For 8 crystals of three elements, the density and volume per atom were calculated with PET-MAD-S 1.6 using UPET, and the table gives the results.

| crystal | structure | density (g/cm³) | volume per atom (Å³) |
|---|---|---|---|
| Sr2LaIn | Heusler | 4.9 | 36.207 |
| Pb2TeS | Cm | 7.7 | 30.928 |
| SrCa3S4 | Pm-3m | 2.9 | 24.401 |
| InAuSn | I4mm | 10.4 | 22.988 |
| TaCu3Se4 | P-43m | 6.3 | 22.813 |
| MgAlAg2 | Heusler | 6.6 | 16.905 |
| K2SnF6 | Fm-3m | 3.5 | 16.455 |
| Zn4SeO7 | F-43m | 5.1 | 12.289 |

Of all entries, InAuSn reaches the highest density (10.4 g/cm³) and SrCa3S4 the lowest (2.9 g/cm³). The density does not follow the volume per atom in any clear way here. Density is the mean atomic mass divided by the volume per atom. With mass in u and volume in Å³, multiplying by 1.6605 gives g/cm³. The volume per atom barely differs between InAuSn (22.988 Å³) and TaCu3Se4 (22.813 Å³), while the density does: 10.4 g/cm³ against 6.3 g/cm³.